The following table holds results for 9 crystals that contain lead, namely their minimum direct gaps. These were computed with LDA in VASP 6.6.1. The calculations start from structures that were relaxed earlier with r2SCAN. The mean atomic mass follows from the formula of each crystal, so it is known before any calculation is run.

| crystal | structure | minimum direct gap (eV) | mean atomic mass (u) |
|---|---|---|---|
| MgPb2Te2Se | I4mm | 0.80 | 128.8 |
| SrTi2PbO6 | P4/mmm | 1.93 | 48.7 |
| Pb4Te3Se | P4/mmm | 0.30 | 161.3 |
| MgTi2PbO6 | Pmm2 | 2.83 | 42.3 |
| HfSnPb2O6 | Fm-3m | 2.49 | 80.8 |
| Cu2GePbS4 | I-4 | 1.01 | 66.9 |
| BaSrZrPbO6 | F-43m | 2.51 | 61.9 |
| Cd2Pb3Se5 | C2/m | 1.01 | 124.1 |
| BaZrHfPbO6 | I-4 | 3.32 | 71.0 |

As a general tendency, the mean atomic mass and the minimum direct gap move in opposite directions: crystals whose mean atomic mass is higher usually have a smaller minimum direct gap. SrTi2PbO6 and BaZrHfPbO6 are one counterexample. The mean atomic mass of BaZrHfPbO6 (71.0 u) is higher than that of SrTi2PbO6 (48.7 u), but the minimum direct gap of BaZrHfPbO6 (3.32 eV) is larger than that of SrTi2PbO6 (1.93 eV). Of the crystals in the table, BaZrHfPbO6 has the largest minimum direct gap, at 3.32 eV, and Pb4Te3Se has the smallest, at 0.30 eV. Taken together, the 5 crystals in the table that contain oxygen have a mean minimum direct gap of 2.62 eV. For the other crystals, the mean is 0.78 eV.